## Computed minimum direct gap, effective hole mass and effective electron mass of selected sheets that contain tellurium

This table gives the minimum direct gap, effective hole mass and effective electron mass of 6 sheets that contain tellurium, as obtained from optB88-vdW calculations carried out in CP2K 2026.2.

| crystal | form | minimum direct gap (eV) | hole mass (mₑ) | electron mass (mₑ) |
|---|---|---|---|---|
| W2TeSe3 | single layer | 1.360 | 0.473 | 0.4 |
| PbBi2Te4 | single layer | 1.320 | 0.325 | 0.1 |
| Bi5SbTe9 | single layer | 1.169 | 0.534 | 0.1 |
| GaTe | 2 layers | 1.051 | 1.284 | 0.3 |
| WMoTe4 | single layer | 1.002 | 0.551 | 0.4 |
| GeSb2Te2S2 | single layer | 0.512 | 0.858 | 0.1 |

Looking down the table, one sees that the minimum direct gap mostly runs opposite to the effective hole mass: crystals with a larger effective hole mass usually have a smaller minimum direct gap. The trend does not hold for W2TeSe3 and PbBi2Te4. Although W2TeSe3 has the larger effective hole mass of the two (0.473 mₑ against 0.325 mₑ), its minimum direct gap is larger than that of PbBi2Te4 (1.360 eV against 1.320 eV). Of all entries, W2TeSe3 shows the largest minimum direct gap, at 1.360 eV, while GeSb2Te2S2 shows the smallest minimum direct gap, at 0.512 eV.